Calculated maximum atomic spin moment and density of states near the Fermi level of crystals of three elements

For 10 crystals of three elements, the maximum atomic spin moment and density of states near the Fermi level were calculated with LDA. The calculations were performed with FLEUR MaX-R8.1, and the results are collected in the table. All calculations were performed on structures previously relaxed with PBE.

```
crystal	structure	max. spin moment of an atom (μB)	DOS within 0.2 eV of the Fermi level (states/eV per atom)
NdSn2Pb	P4/mmm	3.4	3.9
FeCoPt	I4mm	2.7	1.2
CaMn3Te4	P-3m1	3.9	0.7
Mn3HgTe4	P-3m1	3.5	0.7
ZrCuN2	R-3m	0.0	0.9
NdCoO3	cubic perovskite	3.0	2.7
MnNi6Pt	P4/mmm	3.0	1.7
Mn5Pt2Re	P4/mmm	2.7	0.8
Mn6InSn	P-6m2	1.4	1.7
MnMoP2	P-3m1	1.4	0.5
```

Within this set, the densities of states near the Fermi level and maximum atomic spin moments show no evident correlation. With 3.9 μB, CaMn3Te4 has the largest maximum atomic spin moment of all crystals in the table, whereas the maximum atomic spin moment of ZrCuN2 is smallest, at 0.0 μB.